Here we give the minimum direct gaps of 14 crystals that contain caesium. The values come from PBE calculations in GPAW. Before these calculations, all structures had been relaxed with PBEsol. The mean atomic mass needs no calculation. The formula fixes it.

| crystal | structure | minimum direct gap (eV) | mean atomic mass (u) |
|---|---|---|---|
| CsScF4 | I-4m2 | 6.7 | 42 |
| CsCNO | Pnma | 4.6 | 44 |
| Cs2HfCl6 | Fm-3m | 4.2 | 73 |
| CsBrF6 | R-3 | 4.0 | 41 |
| CsInMo2O8 | P-3m1 | 3.9 | 47 |
| Cs3GaO3 | C2/m | 3.0 | 74 |
| CsRbAu2O4 | Amm2 | 1.9 | 85 |
| Cs2TiBr3Cl3 | R3m | 1.8 | 73 |
| CsRbPb2Br6 | P4/mmm | 1.5 | 111 |
| Cs2LiBiBr6 | P4/mmm | 0.7 | 96 |
| Cs2LiInBr6 | P4/mmm | 0.7 | 87 |
| Cs2Ge2Br3Cl3 | P4mm | 0.5 | 76 |
| CsAuI3 | I4/mmm | 0.5 | 142 |
| CsCuBr3 | C222_1 | 0.4 | 87 |

Crystals with a larger minimum direct gap mostly have a lower mean atomic mass. There are exceptions. Cs2Ge2Br3Cl3 and CsRbPb2Br6 are a counterexample. With 1.5 eV against 0.5 eV, CsRbPb2Br6 has the larger minimum direct gap. But its mean atomic mass is higher: 111 u, against 76 u for Cs2Ge2Br3Cl3. A further case does not fit either. For CsCNO the minimum direct gap is 4.6 eV, and for CsBrF6 it is 4.0 eV. The minimum direct gap of CsCNO is therefore larger. Its mean atomic mass, however, is higher: 44 u for CsCNO and 41 u for CsBrF6. Group the crystals that contain bromine. There are 7 of them, with a mean minimum direct gap of 1.4 eV. The others average 3.5 eV. Of all crystals here, CsScF4 has the largest minimum direct gap. Its value is 6.7 eV. The smallest minimum direct gap belongs to CsCuBr3, with 0.4 eV.